For this numerical experiment the densities of 10 crystals of two elements were calculated with RPBE, using SIESTA 5.4.2, and the results are collected in the following table. The mean atomic mass listed for each crystal follows from its formula alone and does not come from the calculations.

\begin{tabular}{lrrr}
\hline
crystal & structure & mean atomic mass (u) & density (g/cm³) \\
\hline
OsB2 & Pmmn & 70.62 & 12.559 \\
HfC & rock salt & 95.25 & 12.377 \\
InAg & WC type & 111.34 & 8.248 \\
ZrC & rock salt & 51.62 & 6.471 \\
ZrO2 & P4\_2/nmc & 41.07 & 5.749 \\
RhF3 & R-3c & 39.98 & 5.206 \\
Ti2O & CdI2 type & 37.24 & 4.889 \\
SiO2 & fluorite & 20.03 & 4.033 \\
AlN & WC type & 20.49 & 3.711 \\
TiAl & I4\_1/amd & 37.42 & 3.709 \\
\hline
\end{tabular}

The calculated density reaches its largest value for OsB2, namely 12.559 g/cm³, and its smallest for TiAl, namely 3.709 g/cm³. The density and the mean atomic mass broadly rise together: crystals whose density is higher usually also have a higher mean atomic mass. Not all crystals follow the trend, as OsB2 and InAg show. The density is higher for OsB2 (12.559 g/cm³ versus 8.248 g/cm³), but the mean atomic mass of OsB2, 70.62 u, is lower than that of InAg, 111.34 u. Although its atoms are heavier, InAg is the less dense of the two, because they take up more room: the volume per atom is 22.4 Å³, against 9.3 Å³ for OsB2. As density is the mean atomic mass divided by the volume per atom, the larger volume accounts for the result.